Below are the volume per atom and minimum direct gap of 8 crystals that contain bismuth. They come from TM calculations in VASP 6.6.1. Mean atomic masses are taken from the formula alone.

```json
[
  {"crystal": "Cs2AgBiBr6 (Fm-3m)", "mean atomic mass (u)": 106.2, "volume per atom (Å³)": 35.4, "minimum direct gap (eV)": 2.49},
  {"crystal": "Pb2Bi2O7 (Fd-3m)", "mean atomic mass (u)": 85.9, "volume per atom (Å³)": 14.9, "minimum direct gap (eV)": 1.96},
  {"crystal": "BiO2 (C2/c)", "mean atomic mass (u)": 80.3, "volume per atom (Å³)": 14.1, "minimum direct gap (eV)": 1.33},
  {"crystal": "Sn2Bi2O7 (Fd-3m)", "mean atomic mass (u)": 69.8, "volume per atom (Å³)": 13.8, "minimum direct gap (eV)": 2.98},
  {"crystal": "BiFeO3 (R3c)", "mean atomic mass (u)": 62.6, "volume per atom (Å³)": 12.2, "minimum direct gap (eV)": 1.15},
  {"crystal": "Ge2Bi2O7 (Fd-3m)", "mean atomic mass (u)": 61.4, "volume per atom (Å³)": 12.1, "minimum direct gap (eV)": 3.13},
  {"crystal": "Si2Bi2O7 (Fd-3m)", "mean atomic mass (u)": 53.3, "volume per atom (Å³)": 11.0, "minimum direct gap (eV)": 3.36},
  {"crystal": "LuAl2BiO6 (P4/mmm)", "mean atomic mass (u)": 53.4, "volume per atom (Å³)": 10.2, "minimum direct gap (eV)": 3.18}
]
```

Mean atomic mass and volume per atom mostly rise together. A higher mean atomic mass usually comes with a larger volume per atom. An exception is LuAl2BiO6. Its mean atomic mass of 53.4 u is higher than the 53.3 u of Si2Bi2O7. Its volume per atom of 10.2 Å³ is smaller than the 11.0 Å³ of Si2Bi2O7. Consider Si2Bi2O7 11.0 Å³, Ge2Bi2O7 12.1 Å³, Sn2Bi2O7 13.8 Å³, Pb2Bi2O7 14.9 Å³. Here one element is replaced by the next one down its group. Each step raises the volume per atom.